Calculations with LDA in the unnamed code gave the density of states near the Fermi level, maximum shift of a host atom and maximum atomic spin moment of 7 point defects in crystals that contain iron shown in the table.

```
crystal    crystal structure                                                                defect  DOS within 0.4 eV of the Fermi level (states/eV per atom)  max. shift of a host atom (Å)  max. spin moment of an atom (μB)
MnFe               CsCl type                                   Fe-on-Mn antisite, cell of 32 atoms                                                      1.404                           0.01                               2.0
Fe3CoNi8                P2/m                     Fe-on-Ni antisite (site 2 of 5), cell of 24 atoms                                                      0.908                           0.01                               2.6
Fe3CoB2                 Fmm2  B vacancy, +1.6% biaxial strain in the (010) plane, cell of 23 atoms                                                      0.935                           0.05                               1.9
LiFeP                 P4/nmm                                           P vacancy, cell of 23 atoms                                                      0.571                           0.11                               1.3
Fe2Co3Ni3              P-4m2                                      O interstitial, cell of 33 atoms                                                      1.030                           0.16                               2.5
Li2FeNiO4              I-4m2                     Fe-on-Li antisite (site 1 of 2), cell of 32 atoms                                                      0.648                           0.18                               2.1
Fe3CoNiPt               P3m1                                          Ni vacancy, cell of 35 atoms                                                      1.037                           0.21                               2.6
```

Crystals that contain nickel (4 entries) have a mean maximum shift of a host atom of 0.14 Å, the others one of 0.06 Å. In this table, maximum atomic spin moment does not follow maximum shift of a host atom in any clear way.